**Computed formation energy, lattice parameter a and net spin moment per atom for a set of crystals of space group Pmm2 that contain rhodium**

This table contains 7 crystals of space group Pmm2 that contain rhodium. For each, the formation energy, lattice parameter a and net spin moment per atom were calculated with PBE in VASP 6.6.1.

```
crystal       formation energy (eV/atom)  a (Å)  net moment per atom (μB)
Fe2CoNiPt3Rh                      -0.157  3.807                       1.3
Fe2CoPt3Rh2                       -0.140  3.786                       1.2
FeNi2Rh                           -0.060  3.606                       1.2
CoRh2Ir                            0.023  2.698                       0.7
Co3Rh                              0.033  2.599                       1.4
Co2NiRh                            0.024  2.596                       1.2
Co5Rh                              0.029  2.571                       1.5
```

Ordering the crystals by formation energy shows that the lattice parameter a is generally smaller where the formation energy is higher. Compared with Co2NiRh, Co3Rh has a higher formation energy (0.033 eV/atom against 0.024 eV/atom) but a lattice parameter a that is larger (2.599 Å against 2.596 Å). This pair runs against the tendency.